## Lattice parameter a and Young's modulus for crystals of the Cu3Au type that contain palladium

For each of 8 crystals of the Cu3Au type that contain palladium, the file records the lattice parameter a and Young's modulus as calculated with EAM using LAMMPS 22 Jul 2025.

| crystal | a (Å) | Young's modulus (GPa) |
|---|---|---|
| PdPt3 | 3.907 | 179 |
| Pd3Pt | 3.882 | 167 |
| Co3Pd | 3.661 | 158 |
| Fe3Pd | 3.701 | 125 |
| AgPd3 | 3.930 | 119 |
| Ag3Pd | 4.028 | 99 |
| Au3Pd | 4.032 | 95 |
| Cu3Pd | 3.700 | 87 |

Within this table, Young's modulus and lattice parameter a show no clear relationship. Along Cu3Pd 87 GPa, Ag3Pd 99 GPa, Au3Pd 95 GPa, where one element is swapped for its heavier group neighbour at each step, the Young's modulus does not follow a single direction.